Below you find the formation energy and density of states near the Fermi level for 18 crystals that contain ruthenium. The numbers are calculated values. We used PBE in Quantum ESPRESSO 7.5. Unlike the other columns, the mean atomic mass depends only on the formula.

| crystal | structure | formation energy (eV/atom) | mean atomic mass (u) | DOS within 0.2 eV of the Fermi level (states/eV per atom) |
|---|---|---|---|---|
| SrCaRuO4 | I4mm | -2.0836 | 41.82 | 0.5 |
| RuWO5 | Amm2 | -1.5507 | 52.13 | 0.3 |
| ZrNiRuSi2 | I-4m2 | -0.7875 | 61.43 | 0.5 |
| Al3NiRu | I4mm | -0.5966 | 48.14 | 0.3 |
| Al4Ni2AgRu | R-3m | -0.4873 | 54.28 | 0.3 |
| Ni3RuSi2 | P-3m1 | -0.4702 | 55.55 | 0.6 |
| ZrRuSi2 | P4/mmm | -0.4044 | 62.12 | 0.5 |
| IrRuSiGe | P4mm | -0.2965 | 98.50 | 0.5 |
| Nb3Ru2C2N3 | Amm2 | -0.2818 | 54.69 | 0.4 |
| TaNbIrRu5 | Pmm2 | -0.2585 | 121.43 | 1.1 |
| TiCuRuW | P4mm | -0.0915 | 99.08 | 0.5 |
| AlCu2Ru2 | I4/mmm | -0.0198 | 71.24 | 1.1 |
| CoNiPtRu | Pmmm | 0.0917 | 103.44 | 1.4 |
| CoRu2 | P-62m | 0.1169 | 87.02 | 1.2 |
| Ni2Ru3 | Immm | 0.1266 | 84.12 | 1.4 |
| Ru6SiGe | P4/mmm | 0.1444 | 88.39 | 1.7 |
| AlRuN | P4/nmm | 0.3058 | 47.35 | 0.4 |
| CoRu | Cmme | 0.3850 | 80.00 | 1.5 |

The formation energy spans a range from -2.0836 eV/atom for SrCaRuO4 to 0.3850 eV/atom for CoRu. In most cases a higher density of states near the Fermi level goes with a higher formation energy.

Take TaNbIrRu5 and AlRuN. The density of states near the Fermi level of TaNbIrRu5 is higher, 1.1 states/eV per atom against 0.4 states/eV per atom. But its formation energy is lower, -0.2585 eV/atom against 0.3058 eV/atom. Among the crystals that contain cobalt, 3 in all, the mean formation energy is 0.1979 eV/atom. Among the others it is -0.4501 eV/atom.